The shear modulus and elastic constant C13 of crystals that contain cadmium

Set out below are the shear modulus and elastic constant C13 of 13 crystals that contain cadmium. Every value was calculated with GPAW, using PBEsol.

<table>
<tr><th>crystal</th><th>shear modulus (GPa)</th><th>C13 (GPa)</th></tr>
<tr><td>CdSnO3 (R32)</td><td>49.1</td><td>103</td></tr>
<tr><td>CdCuAgSiSe4 (I-4)</td><td>19.8</td><td>55</td></tr>
<tr><td>MnCd2 (P4/mmm)</td><td>29.0</td><td>46</td></tr>
<tr><td>CdS (wurtzite)</td><td>17.5</td><td>46</td></tr>
<tr><td>CdHgS2 (P3m1)</td><td>16.4</td><td>45</td></tr>
<tr><td>CdCS3 (R-3c)</td><td>19.0</td><td>41</td></tr>
<tr><td>CdSiSb2 (I-42d)</td><td>24.7</td><td>39</td></tr>
<tr><td>Cd6TeSe3S2 (P3m1)</td><td>15.2</td><td>38</td></tr>
<tr><td>Cd2HgTeS2 (P3m1)</td><td>14.7</td><td>38</td></tr>
<tr><td>CdSe3C (R-3c)</td><td>14.7</td><td>35</td></tr>
<tr><td>SrZnCdAs2 (P3m1)</td><td>25.3</td><td>34</td></tr>
<tr><td>MgCdHgTe3 (P3m1)</td><td>13.3</td><td>27</td></tr>
<tr><td>Na2CdSnTe4 (I-42m)</td><td>6.6</td><td>12</td></tr>
</table>

The elastic constant C13 ranges from 12 GPa for Na2CdSnTe4 to 103 GPa for CdSnO3. In most cases, the crystal with the higher elastic constant C13 of a given pair is also the one with the higher shear modulus. The tendency does not hold for CdHgS2 and SrZnCdAs2. Although the elastic constant C13 of CdHgS2 is higher (45 GPa as against 34 GPa), its shear modulus of 16.4 GPa is lower than the 25.3 GPa of SrZnCdAs2. A mean elastic constant C13 of 29 GPa is found for the 4 crystals that contain tellurium, and one of 49 GPa for the remaining crystals.